Listed here are the net spin moment per atom and Fermi velocity of 14 crystals of four elements. All values were obtained from r2SCAN calculations run in the unnamed code. Structural relaxation was done separately with PBE, and the relaxed structures were used as input.

| crystal | net moment per atom (μB) | mean Fermi velocity (×10⁵ m/s) |
|---|---|---|
| LaErAsP (R3m) | 0.726 | 0.8 |
| ErTlTeSe (R3m) | 0.742 | 1.0 |
| FeCuSO (P3m1) | 1.125 | 2.0 |
| FeCuSeO (P3m1) | 1.114 | 2.5 |
| MnAlNiSi (F-43m) | 0.063 | 2.9 |
| FeCoNiPt (P4mm) | 1.489 | 3.0 |
| FeCuTeO (P3m1) | 1.042 | 3.2 |
| CoNiPdPt (Pmmm) | 0.972 | 3.4 |
| MnCoNiPd (Pmmm) | 1.694 | 4.7 |
| ZnCoPdPt (Pmm2) | 0.618 | 5.9 |
| GdAgHgPt (F-43m) | 1.825 | 7.2 |
| GdCdHgPt (F-43m) | 1.831 | 7.4 |
| GdMgHgPt (F-43m) | 1.819 | 7.4 |
| GdZnHgPt (F-43m) | 1.813 | 7.5 |

- The lowest Fermi velocity is obtained for LaErAsP (0.8 ×10⁵ m/s) and the highest Fermi velocity for GdZnHgPt (7.5 ×10⁵ m/s).
- Net spin moment per atom and Fermi velocity follow each other loosely: the crystals with a larger net spin moment per atom are mostly those with a higher Fermi velocity.
- A counterexample is given by FeCuSO and ZnCoPdPt. Although FeCuSO has the larger net spin moment per atom (1.125 μB against 0.618 μB), a lower Fermi velocity is obtained for it (2.0 ×10⁵ m/s against 5.9 ×10⁵ m/s).
- This is also observed for ErTlTeSe and MnAlNiSi. Here, ErTlTeSe is found to have the larger net spin moment per atom of the two (0.742 μB, against 0.063 μB for MnAlNiSi), but a Fermi velocity of 1.0 ×10⁵ m/s, which is lower than the 2.9 ×10⁵ m/s of MnAlNiSi.